Calculated maximum atomic spin moment and maximum gap near the Fermi level for point defects in crystals that contain nitrogen

For 15 point defects in crystals that contain nitrogen, maximum atomic spin moment and maximum gap near the Fermi level were computed at the HSEsol level with the unnamed code, as listed below. The calculations used structures previously relaxed with PBE.

| crystal | crystal structure | defect | max. spin moment of an atom (μB) | max. gap near the Fermi level (eV) |
|---|---|---|---|---|
| Al3Ga2InN6 | P1 | Fe-doped, cell of 36 atoms | 3.76 | 3.146 |
| Si3Ge2SnN8 | Pm | Al-doped, cell of 42 atoms | 0.23 | 3.043 |
| AlN | wurtzite | Al vacancy, cell of 35 atoms | 0.49 | 2.969 |
| YAlGaN3 | Cm | Zn-doped, cell of 36 atoms | 0.38 | 2.797 |
| Al2GaN3 | Cm | Hg-doped, cell of 36 atoms | 0.26 | 2.644 |
| SiGeSnN4 | Pm | Al-doped, cell of 28 atoms | 0.21 | 2.339 |
| Zn2GeSnN4 | Pc | N vacancy (site 4 of 4), cell of 31 atoms | 0.09 | 1.478 |
| Sn3N4 | P6_3/m | C-doped, cell of 28 atoms | 0.55 | 1.159 |
| Y2Sc3InN6 | Pm | N vacancy (site 6 of 6), cell of 35 atoms | 0.07 | 1.142 |
| GaN | wurtzite | Ga-on-N antisite, +0.75% biaxial strain in the (0001) plane, cell of 36 atoms | 0.23 | 0.976 |
| ScGaN2 | P-4m2 | N vacancy, cell of 31 atoms | 0.06 | 0.972 |
| ScIn2N3 | Cmc2_1 | Sc vacancy, cell of 23 atoms | 0.65 | 0.687 |
| AlGa5N6 | Cm | Ga vacancy (site 4 of 5), cell of 23 atoms | 0.57 | 0.536 |
| YInN2 | Imm2 | Cd-doped, cell of 32 atoms | 0.15 | 0.481 |
| GaIn3N4 | P-43m | Ga vacancy, cell of 31 atoms | 0.57 | 0.364 |

Of all entries, Fe-doped Al3Ga2InN6 reaches the largest maximum atomic spin moment (3.76 μB), while the N vacancy in ScGaN2 has the smallest (0.06 μB). Sorting by maximum gap near the Fermi level gives no recognizable pattern in maximum atomic spin moment. The 5 crystals that contain aluminium have a mean maximum atomic spin moment of 1.09 μB, the others one of 0.28 μB.